**Poisson's ratio, Young's modulus and transverse speed of sound in crystals of four elements**

With MACE-MPA-0 in MACE, we calculate the Poisson's ratio, Young's modulus and transverse speed of sound of 10 crystals of four elements and list them below.

```
crystal,structure,Poisson's ratio,Young's modulus (GPa),transverse speed of sound (km/s)
Hf2Nb3C2N3,Imm2,0.3765,215.1,2.8
GaAuTeSe,P4/mmm,0.3260,69.1,1.8
AlIn3Sb3As,R3m,0.3160,50.4,1.9
B6SbAsP4,C222,0.3027,187.0,4.2
MgZnW2O8,P2,0.3000,156.7,2.9
TiNbVN3,P3m1,0.2965,321.0,4.3
Co3PtSi3Ge,Pm,0.2965,217.8,3.2
ZrHfTiN3,C2/c,0.2858,334.1,3.8
Sc2AlGaO6,P-6m2,0.2840,228.4,4.6
Ge3PbTe2Se2,C2/m,0.2475,55.8,1.9
```

The Young's modulus and the transverse speed of sound mostly go up together in this table. Compare Co3PtSi3Ge and B6SbAsP4. The Young's modulus of Co3PtSi3Ge is higher, 217.8 GPa against 187.0 GPa, but its transverse speed of sound is lower: 3.2 km/s against 4.2 km/s.

The trend fails for ZrHfTiN3 and Sc2AlGaO6 too. Here ZrHfTiN3 carries the higher Young's modulus (334.1 GPa against 228.4 GPa), while the transverse speed of sound of ZrHfTiN3, 3.8 km/s, is lower than the 4.6 km/s of Sc2AlGaO6. If we take the 3 crystals that contain nitrogen, their Young's modulus averages 290.1 GPa. The rest average 137.9 GPa.